For 10 point defects in crystals that contain indium we computed the gap between filled and empty levels and maximum shift of a host atom with PBE+D3(BJ) in VASP, and the results are collected in the table.

```
crystal      crystal structure                                                                                 defect  gap between filled and empty levels (eV)  max. shift of a host atom (Å)
GaInSe2                    R3m  Se vacancy (next to 3 In), −1.6% biaxial strain in the (0001) plane, cell of 27 atoms                                      0.90                           0.37
In2SeS                     R3m                                                      Se interstitial, cell of 29 atoms                                      0.78                           1.27
InSb3Se6                   R3m                                             Se vacancy (site 6 of 6), cell of 29 atoms                                      0.34                           0.37
InSb3S6                    R3m                                              S vacancy (site 1 of 6), cell of 29 atoms                                      0.29                           0.17
GaIn3Te2Se2               P3m1                                      Te-on-Se antisite (site 1 of 2), cell of 32 atoms                                      0.23                           0.07
Ga2In2SeS3                P3m1                                      Se-on-Ga antisite (site 2 of 2), cell of 32 atoms                                      0.00                           0.81
InSbTe2Se                  R3m                                                           Sb vacancy, cell of 34 atoms                                      0.00                           0.14
Ga3InSe2S2                P3m1                                                      Li interstitial, cell of 33 atoms                                      0.00                           0.26
In4Se3S                   P3m1                                                     In-on-S antisite, cell of 32 atoms                                      0.00                           0.15
InSe                       R3m                                             In vacancy (site 2 of 2), cell of 27 atoms                                      0.00                           1.35
```

Taken side by side, the maximum shift of a host atom and the gap between filled and empty levels of these crystals scatter without a clear pattern.